### Crystals of space group Pm-3m and their volume per atom and density

For 8 crystals of space group Pm-3m we ran PBEsol calculations in VASP 6.6.1. The table shows the resulting volume per atom and density. The mean atomic mass in the table is not a calculated result. It follows directly from the formula.

```
crystal	mean atomic mass (u)	volume per atom (Å³)	density (g/cm³)
K4HI3	67.26	40.5	2.759
Te	127.60	31.3	6.779
Se	78.97	21.7	6.050
MgZn3S4	43.59	16.2	4.464
ZrIn3CN3	61.21	12.7	7.976
Ca3VO4	29.40	12.5	3.917
Cu3AgN	62.50	11.7	8.837
Mg3CdF8	28.11	10.8	4.312
```

- If you compare pairs of crystals, the one with the higher mean atomic mass mostly also has the larger volume per atom.
- An example that breaks the pattern: Cu3AgN (mean atomic mass 62.50 u, volume per atom 11.7 Å³) and MgZn3S4 (mean atomic mass 43.59 u, volume per atom 16.2 Å³). Although the mean atomic mass of Cu3AgN is higher, its volume per atom is smaller.
- K4HI3 comes out on top in volume per atom, at 40.5 Å³, while Mg3CdF8 sits at the bottom with 10.8 Å³.